Below are 18 crystals with the zinc-blende structure with their elastic constant C11, maximum zone-centre phonon frequency without LO shift and Debye temperature. All values were calculated with MACE-MPA-0 using MACE 0.3.16.

```
crystal  C11 (GPa)  max. phonon at Γ, no LO shift (cm⁻¹)  elastic Debye temperature (K)
BN             682                                965.82                         1703.6
SiC            341                                744.58                         1064.5
GaN            222                                498.41                          589.8
BP             213                                489.62                          821.0
ZnO            158                                355.41                          399.0
AlP            131                                417.02                          529.0
GaP            121                                330.62                          386.6
SiGe           115                                315.68                          395.9
ZnS             93                                251.24                          340.1
InP             93                                281.95                          279.8
HgO             83                                165.69                           94.5
GeSn            70                                192.52                          202.7
MgSe            65                                251.96                          272.6
ZnTe            63                                166.00                          209.7
CdS             60                                207.08                          199.1
HgTe            49                                 95.94                          140.8
HgSe            49                                104.02                          142.1
CdSe            48                                146.16                          165.8
```

The highest Debye temperature in the table belongs to BN (1703.6 K), the lowest to HgO (94.5 K). Maximum zone-centre phonon frequency without LO shift and Debye temperature tend to rise together in this table. The tendency fails for HgO and HgSe. Although HgO has the higher maximum zone-centre phonon frequency without LO shift (165.69 cm⁻¹ against 104.02 cm⁻¹), its Debye temperature is lower (94.5 K against 142.1 K).